**Maximum shift of a host atom, defect formation energy and maximum gap near the Fermi level of point defects in crystals that contain caesium: calculated values**

The following table holds the maximum shift of a host atom, defect formation energy and maximum gap near the Fermi level of 8 point defects in crystals that contain caesium. The values come from calculations in VASP with PBE.

```
crystal,crystal structure,defect,max. shift of a host atom (Å),defect formation energy (eV),max. gap near the Fermi level (eV)
Cs5AgSe3,P-62m,"Cs vacancy (3-fold site), cell of 26 atoms",0.3,1.658,0.97
CsPt2Se3,R-3m,"Cs vacancy, cell of 23 atoms",0.1,2.741,0.98
CsAuBr3,I4/mmm,"Au vacancy (4-fold site), cell of 29 atoms",0.6,1.155,1.25
Cs3ScV2O8,P-3m1,"O vacancy (4-fold site), cell of 27 atoms",0.6,5.170,2.64
CsLiSO4,P6_3,"O interstitial, cell of 29 atoms",0.8,1.893,3.80
CsRbICl,P4mm,"Cl-on-I antisite, cell of 32 atoms",0.4,-0.741,3.97
CsLiH4SO5,Cm,"O vacancy (site 1 of 4), cell of 23 atoms",0.7,3.564,4.40
Cs2NaYF6,Fm-3m,"Na interstitial, cell of 31 atoms",0.7,3.078,6.57
```

In the table, the maximum gap near the Fermi level of the Na interstitial in Cs2NaYF6 (6.57 eV) is the largest, and that of the Cs vacancy in Cs5AgSe3 (0.97 eV) the smallest. Across the table, the maximum shift of a host atom mostly increases with the maximum gap near the Fermi level. The tendency does not hold for the Cl-on-I antisite in CsRbICl compared with the Au vacancy in CsAuBr3. Although the maximum gap near the Fermi level of the Cl-on-I antisite in CsRbICl is larger, at 3.97 eV against 1.25 eV, its maximum shift of a host atom of 0.4 Å is smaller than the 0.6 Å of the Au vacancy in CsAuBr3. Only neutral defects are considered. Atoms removed or added are exchanged with the pure elements.